Listed here are 8 sheets that contain selenium together with their mean nearest-neighbour distance and layer spacing. The calculations used PET-OMAD-S+D3(BJ) as implemented in UPET.

```
crystal,form,mean nearest-neighbour distance (Å),layer spacing (Å)
HfSnSe2S2,4 layers,2.58,5.7661
WSeS,4 layers,2.43,6.0211
MoSe2,"turned 180°, Se over Mo",2.50,6.2120
WTeSe,2 layers,2.58,6.6140
In2SeS,4 layers,2.57,7.9110
As2Se3,2 layers,2.63,8.8972
Y2Te2Se,"turned 180°, Te over Y",2.93,9.7884
Sb2TeSe2,"turned 180°, Se over Se",2.84,10.3378
```

As a rule, the entries with a larger layer spacing are also those with a larger mean nearest-neighbour distance. The trend does not hold for MoSe2 and HfSnSe2S2. Although the layer spacing of MoSe2 is larger (6.2120 Å versus 5.7661 Å), its mean nearest-neighbour distance is smaller (2.50 Å versus 2.58 Å). Mean nearest-neighbour distance ranges from 2.43 Å for WSeS up to 2.93 Å for Y2Te2Se.